Listed below are the formation energy and band gap on the k-point mesh of 8 crystals of space group I4/mcm that contain fluorine, as calculated using PBE+U and the VASP code. A gap below 0.1 eV counts as zero.

```
crystal,formation energy (eV/atom),gap on the k-point mesh (eV)
MnPdF4,-2.17,0.8
CoNiF4,-2.22,3.8
CdNiF4,-2.33,3.2
Na4CoCuF8,-2.54,0.3
Ca3FeO4F,-2.97,3.3
Sr3CrO4F,-2.99,2.0
Sr3VO4F,-3.09,1.6
SrCoF4,-3.25,3.0
```

Of all entries, CoNiF4 shows the largest band gap on the k-point mesh, 3.8 eV, and Na4CoCuF8 the smallest, 0.3 eV. We find no systematic dependence of the band gap on the k-point mesh on the formation energy among these crystals. Whether each of these crystals can actually be prepared lies outside the scope of such calculations, and several of them are known only as hypothetical structures.